Calculated electron affinity and band gap of films with (11-20) faces

This table holds calculated electron affinity and band gap for 7 films with (11-20) faces. The calculations used LDA as implemented in GPAW with local orbitals. The crystal structures were relaxed beforehand with PBE.

<table>
<tr><th>crystal</th><th>crystal structure</th><th>film</th><th>electron affinity (eV)</th><th>band gap (eV)</th></tr>
<tr><td>AlGa2P3(11-20)</td><td>P3m1</td><td>7.8 Å</td><td>4.338</td><td>1.3</td></tr>
<tr><td>In2SbAs(11-20)</td><td>P3m1</td><td>6.8 Å</td><td>4.369</td><td>0.7</td></tr>
<tr><td>GaInSb2(11-20)</td><td>P3m1</td><td>4.5 Å</td><td>3.775</td><td>1.3</td></tr>
<tr><td>GaAlP2(11-20)</td><td>P3m1</td><td>7.8 Å</td><td>3.908</td><td>1.9</td></tr>
<tr><td>CdHgSeS(11-20)</td><td>R3m</td><td>8.6 Å</td><td>4.976</td><td>0.9</td></tr>
<tr><td>PbSnS2(11-20)</td><td>R-3m</td><td>4.2 Å</td><td>3.458</td><td>1.4</td></tr>
<tr><td>MgTe(11-20)</td><td>wurtzite</td><td>11.5 Å</td><td>3.692</td><td>2.4</td></tr>
</table>

For MgTe(11-20) the band gap is 2.4 eV, the largest band gap listed. For In2SbAs(11-20) it is 0.7 eV, the smallest band gap listed. A larger electron affinity mostly goes with a smaller band gap in this table. One case against the trend: for GaAlP2(11-20) the electron affinity is 3.908 eV and the band gap is 1.9 eV, for GaInSb2(11-20) the electron affinity is 3.775 eV and the band gap is 1.3 eV. The larger electron affinity here comes with the larger band gap.